Using the unnamed code at the HSE03 level, we calculated the density, band gap and volume per atom of 7 crystals that contain sulfur. The results are tabulated below.

| crystal | structure | density (g/cm³) | band gap (eV) | volume per atom (Å³) |
|---|---|---|---|---|
| ZnCu2SnSe3S | Cm | 5.32 | 0.6 | 22.7 |
| CdCu2SnSe3S | Cm | 5.42 | 0.6 | 24.0 |
| CaCu2SnSe3S | Cm | 4.57 | 1.4 | 25.2 |
| CuAg2C3S3N3 | Cm | 2.91 | 3.0 | 21.5 |
| Cu2AgC3S3N3 | Cm | 2.88 | 3.1 | 19.6 |
| AgCSN | R3m | 2.91 | 3.2 | 23.7 |
| CuCSN | R3m | 2.81 | 3.3 | 18.0 |

There is a broad tendency for a larger band gap to go with a lower density. For AgCSN and Cu2AgC3S3N3 the pattern is reversed: AgCSN has the larger band gap (3.2 eV vs 3.1 eV) but the higher density (2.91 g/cm³ vs 2.88 g/cm³). Averaged over the 3 crystals that contain selenium, the band gap is 0.9 eV. The remaining crystals average 3.1 eV.